## Effective electron mass and band gap across crystals of four elements

This table brings together 16 crystals of four elements and reports their effective electron mass and band gap, which we compute with PBE+D4 in VASP. Before these calculations, the crystal structures had been relaxed with PBEsol. The mean atomic mass in the table follows from the formula and not from the calculations.

```
crystal      structure  mean atomic mass (u)  electron mass (mₑ)  band gap (eV)
MgCd4Te2Se3        R3m                  96.6               0.079           0.41
AlIn5AsP5         P3m1                  69.2               0.060           0.54
MgZnCd2O4           Pm                  47.3               0.152           0.59
Cu2HIO            Pnma                  54.2               0.227           0.65
MgZn4Te2Se3        R3m                  77.8               0.117           0.83
Ag6HS2Cl            C2                  74.8               0.319           0.99
Ag2HIO            Pnma                  71.9               0.298           1.25
BaSrNF             R3m                  64.5               0.661           1.56
LaIn2BiO6          R32                  67.4               0.654           2.00
K6HS2Cl             C2                  33.5               0.687           2.25
Na6HS2Cl            C2                  23.9               0.499           2.67
LaAl2BiO6          R32                  49.8               0.323           2.78
Li6HS2Cl            C2                  14.2               0.604           3.34
Na2HIO            Pnma                  38.0               0.394           3.41
Cs2KGaCl6        F-43m                  58.7               0.512           3.82
CaMgSi2O6          R-3                  21.7               0.540           5.33
```

- Of all entries, K6HS2Cl shows the largest effective electron mass (0.687 mₑ), while AlIn5AsP5 shows the smallest (0.060 mₑ).
- As a rule, the crystals with the larger band gap also show the larger effective electron mass.
- One exception involves Na2HIO and BaSrNF. Although Na2HIO has the larger band gap, with 3.41 eV against 1.56 eV, its effective electron mass of 0.394 mₑ is smaller than that of BaSrNF, 0.661 mₑ.
- A further exception involves Cs2KGaCl6 and K6HS2Cl. The band gap of Cs2KGaCl6 is larger than that of K6HS2Cl (3.82 eV versus 2.25 eV), but the effective electron mass of Cs2KGaCl6, at 0.512 mₑ, is smaller than the 0.687 mₑ of K6HS2Cl.
- Replacing one element by the next in its group moves the effective electron mass up at some steps and down at others: Li6HS2Cl 0.604 mₑ, Na6HS2Cl 0.499 mₑ, K6HS2Cl 0.687 mₑ.
- A mean effective electron mass of 0.222 mₑ characterizes the 4 crystals that contain magnesium, while the remaining crystals average 0.436 mₑ.